# Crystals of space group R-3 that contain oxygen: net spin moment per atom and volume per atom

Listed below are 9 crystals of space group R-3 that contain oxygen with their net spin moment per atom and volume per atom, as obtained from PBEsol calculations in GPAW 26.7.0. The mean atomic mass is not a calculated result. It follows from the chemical formula.

```
crystal     mean atomic mass (u)  net moment per atom (μB)  volume per atom (Å³)
ZrMnO3                     38.83                     0.000                  12.0
BaNi2Bi2O8                 61.59                     0.130                  16.0
CaY2CrO6                   36.59                     0.200                  12.4
MnNiO3                     32.33                     0.200                   9.1
CaLa2FeO6                  46.97                     0.200                  12.7
CaLa2CrO6                  46.59                     0.200                  12.9
NaY2FeO6                   35.26                     0.300                  11.7
CdFeC2O6                   28.83                     0.400                  10.4
TiFeO3                     30.34                     0.800                  10.2
```

Crystals with a larger net spin moment per atom tend to have a lower mean atomic mass. Against the trend, CaLa2FeO6, although its net spin moment per atom (0.200 μB) is larger than that of ZrMnO3 (0.000 μB), has a mean atomic mass of 46.97 u, which is higher than the 38.83 u of ZrMnO3. These results do not indicate whether every crystal listed can be made. Some of them exist only on paper.